Films with (111) faces that contain rhodium: work function and mean nearest-neighbour distance

Each row gives work function and mean nearest-neighbour distance for one of 9 films with (111) faces that contain rhodium. The numbers were calculated with PBE, using VASP 6.6.1.

```
crystal         crystal structure                     film  work function (eV)  mean nearest-neighbour distance (Å)
Co5Rh2(111)                     –  14 Å, Rh at the surface               5.194                               2.4855
CoRh(111)                       –   9 Å, Co at the surface               4.659                               2.5335
Co2Rh3(111)                     –  11 Å, Co at the surface               4.742                               2.5647
CuRh(111)                       –   9 Å, Cu at the surface               4.644                               2.6290
Nb2Rh3Ir3(111)                  –   9 Å, Rh at the surface               4.892                               2.6384
Pt2Rh3(111)                     –  11 Å, Pt at the surface               5.543                               2.6673
PtRh(111)                       –   9 Å, Pt at the surface               5.520                               2.6730
Rh(111)                       fcc                   15.3 Å               5.142                               2.6793
HfRh3(111)             Cu3Au type                    6.8 Å               4.659                               2.7249
```

We see no clear pattern between mean nearest-neighbour distance and work function in this set.